# Crystals that contain tungsten: shear modulus, density and maximum zone-centre phonon frequency without LO shift

Below are shear modulus, density and maximum zone-centre phonon frequency without LO shift of 8 crystals that contain tungsten. All values were calculated in UPET 0.3.1 with PET-OMat-S.

```
crystal,structure,shear modulus (GPa),density (g/cm³),"max. phonon at Γ, no LO shift (cm⁻¹)"
VWC2,Pmm2,200,10.849,643
VW3Si8,C2/m,154,8.479,428
HfCo2WSi2,Pmc2_1,117,11.044,457
NbCo4W,P-6m2,99,11.474,375
VWSi,I4mm,84,10.341,353
Hf2PtWSi4,Pm,59,10.810,406
TiCu2W,P4/mmm,59,10.579,236
Ta3V8W,R3m,58,10.516,382
```

Across the table, density and maximum zone-centre phonon frequency without LO shift vary without a clear relation. The highest density belongs to NbCo4W, at 11.474 g/cm³. The lowest density belongs to VW3Si8, at 8.479 g/cm³.